Films with (010) faces that contain nickel: surface energy and mean nearest-neighbour distance

I ran 11 films with (010) faces that contain nickel through LAMMPS 22 Jul 2025 at the MEAM level. The table gives their surface energy and mean nearest-neighbour distance.

```
crystal        crystal structure    film  surface energy (J/m²)  mean nearest-neighbour distance (Å)
Al3CoNi2(010)             P2_1/m   4.0 Å                  1.378                                 2.40
TiAl4Ni(010)                Amm2   7.8 Å                  1.429                                 2.62
NiCu2(010)                  Immm   9.0 Å                  1.511                                 2.50
Fe3Co2Ni(010)               Cmmm  11.7 Å                  2.265                                 2.45
Ni3Pd(010)                P2_1/m   5.4 Å                  1.848                                 2.50
Ni2Pd(010)                  Immm   5.3 Å                  1.819                                 2.53
Fe5Ni(010)                  Cmmm   6.0 Å                  2.326                                 2.45
NiCu5(010)                  C2/m   7.5 Å                  1.444                                 2.47
VNi2(010)                   Immm   5.3 Å                  2.539                                 2.53
Ni2Pt(010)                P2_1/m   6.7 Å                  1.923                                 2.46
FeNi(010)                   Cmmm   5.4 Å                  2.111                                 2.48
```

VNi2(010) has the highest surface energy, at 2.539 J/m². Al3CoNi2(010) has the lowest, at 1.378 J/m². I looked for a relation between mean nearest-neighbour distance and surface energy. In this table there isn't a clear one.